This table contains 7 crystals that contain zinc. Their Young's modulus, transverse speed of sound, elastic constant C33 and mean nearest-neighbour distance were computed in MACE 0.3.16 with MACE-MPA-0.

| crystal | structure | Young's modulus (GPa) | transverse speed of sound (km/s) | C33 (GPa) | mean nearest-neighbour distance (Å) |
|---|---|---|---|---|---|
| Ti2ZnNi | P4/mmm | 91.30 | 2.3 | 143.36 | 2.641 |
| Mg2ZnHgS4 | I-42m | 56.20 | 2.3 | 72.06 | 2.422 |
| Mg2ZnHgO4 | P4mm | 104.65 | 2.4 | 116.55 | 2.084 |
| CaZnO2 | R3m | 58.49 | 2.4 | 153.48 | 2.065 |
| Zn4CuO5 | R3m | 91.21 | 2.5 | 200.44 | 1.994 |
| Zn2PdPtO4 | R-3m | 115.22 | 2.2 | 408.90 | 1.982 |
| ScZn2Al3O8 | R-3m | 222.87 | 4.4 | 370.01 | 1.959 |

A tendency is seen for the elastic constant C33 to fall as the mean nearest-neighbour distance rises: a larger mean nearest-neighbour distance mostly goes with a lower elastic constant C33. This tendency is not followed by Ti2ZnNi and Mg2ZnHgS4. Although Ti2ZnNi has the larger mean nearest-neighbour distance (2.641 Å, compared with 2.422 Å for Mg2ZnHgS4), its elastic constant C33 of 143.36 GPa is higher than the 72.06 GPa of Mg2ZnHgS4. For Ti2ZnNi a mean nearest-neighbour distance of 2.641 Å was obtained, the largest in the set, and for ScZn2Al3O8 one of 1.959 Å, the smallest. Although Zn4CuO5 and Zn2PdPtO4 have almost equal mean nearest-neighbour distances (1.994 Å and 1.982 Å), their elastic constants C33 are clearly different, at 200.44 GPa and 408.90 GPa.